### Calculated mean nearest-neighbour distance and band gap for crystals of space group Pa-3

This table holds calculated mean nearest-neighbour distance and band gap for 11 crystals of space group Pa-3. The calculations used AM05 and were run in VASP. The mean atomic mass in the table is not a result of the calculations. It follows from the formula of each crystal.

```
crystal	mean nearest-neighbour distance (Å)	mean atomic mass (u)	band gap (eV)
SiO2	1.82	20	4.451
WTe2	2.71	146	0.000
NbTe2	2.79	116	0.000
MoTe2	2.75	117	0.000
SnS2O6	1.61	31	2.146
SnSe2O6	1.76	41	2.776
SnTe2O6	1.91	52	3.402
TaTe2	2.78	145	0.000
ReTe2	2.66	147	0.000
GeN2	1.63	34	2.260
MgO2	1.68	19	3.938
```

Along SnS2O6 2.146 eV, SnSe2O6 2.776 eV, SnTe2O6 3.402 eV, where one element moves down its group, the band gap rises step by step. The band gap and the mean atomic mass tend to move in opposite directions in this set.

The tendency does not hold for SnTe2O6 and SnS2O6. With 3.402 eV against 2.146 eV, SnTe2O6 has the larger band gap, but its mean atomic mass, 52 u, is higher than that of SnS2O6, 31 u. Crystals that contain oxygen (5 of them) average 3.343 eV in band gap, while the others average 0.377 eV.